For 8 crystals that contain lithium I calculated the mean nearest-neighbour distance, bulk modulus and density with PET-OMat-S, using UPET. The results are in the table.

| crystal | mean nearest-neighbour distance (Å) | bulk modulus (GPa) | density (g/cm³) |
|---|---|---|---|
| LiMg2 (P-62m) | 3.09 | 27.76 | 1.4 |
| NaLi2AgCl4 (R3m) | 2.69 | 30.04 | 3.0 |
| Li2AlGaTe2Se2 (P1) | 2.53 | 30.72 | 4.0 |
| Li4ZnIn2Co (R3m) | 2.69 | 46.09 | 5.0 |
| LiFe3Co3Si4 (R3m) | 2.35 | 177.11 | 6.1 |
| Li2IrMoO6 (R3) | 1.95 | 153.31 | 6.5 |
| LiBeBi (P4/nmm) | 2.71 | 35.31 | 6.5 |
| Li4NiHg2Sn (R3m) | 2.65 | 47.86 | 7.5 |

I get the highest bulk modulus for LiFe3Co3Si4, at 177.11 GPa, and the lowest bulk modulus for LiMg2, at 27.76 GPa. On the whole, the density is higher where the bulk modulus is higher. LiFe3Co3Si4 and Li4NiHg2Sn go against this. LiFe3Co3Si4 has the higher bulk modulus of the two, 177.11 GPa compared with 47.86 GPa, but its density, 6.1 g/cm³, is lower than the 7.5 g/cm³ of Li4NiHg2Sn.